## Crystals that contain molybdenum: elastic constant C11 and mean nearest-neighbour distance

What follows are calculated elastic constant C11 and mean nearest-neighbour distance for 12 crystals that contain molybdenum. I did the calculations in UPET 0.3.1 at the PET-MAD-S 1.6 level.

| crystal | structure | C11 (GPa) | mean nearest-neighbour distance (Å) |
|---|---|---|---|
| WMoSi4 | P4/nmm | 372.79 | 2.58 |
| NbPtMo2 | P4_2/mmc | 367.75 | 2.58 |
| AlMoN | P4/nmm | 376.61 | 2.30 |
| ZrMoN2 | P-3m1 | 379.46 | 2.23 |
| Hf2NbMo2C5 | I4/mmm | 428.25 | 2.21 |
| Hf2Mo2C3 | R3m | 378.27 | 2.18 |
| W2MoN3 | P-62c | 509.45 | 2.18 |
| WMo3N4 | P-6m2 | 458.76 | 2.15 |
| WMoC | I-4m2 | 617.85 | 2.05 |
| TaMoC2 | R3m | 295.43 | 2.04 |
| Ba3TiMoO8 | R3m | 68.22 | 1.98 |
| MoSiC2 | R3m | 383.70 | 1.92 |

As far as I can tell, knowing the mean nearest-neighbour distance of a crystal in this set tells you little about its elastic constant C11.